**Band gaps of crystals that contain lithium**

Calculated values of band gaps are reported here for 10 crystals that contain lithium. They were obtained with CP2K at the optB88-vdW level. The structures employed here were taken from earlier relaxations performed with PBEsol. We note that the mean atomic mass follows from the composition and was not computed.

```
crystal	structure	mean atomic mass (u)	band gap (eV)
Li2CO3	C2/c	12.31	5.144
NaLi2Sc3N3Cl3	Cm	26.68	3.499
LiNbO3	P2_1/c	29.57	3.368
NaLiNb2O6	R3	31.17	3.199
Li4TiS4	I-42m	22.65	2.401
LiBiTeSe	Pmn2_1	105.62	0.704
Li2Pt3	R-3m	119.82	0.000
Li3Al2	R-3m	14.96	0.000
LiAl2Pd	Heusler	41.83	0.000
LiC6	P6/mmm	11.29	0.000
```

We find no consistent trend linking the mean atomic mass to the band gap among the entries listed. Averaged over the 3 crystals that contain oxygen, the band gap is 3.904 eV. For the other crystals the average is 0.943 eV.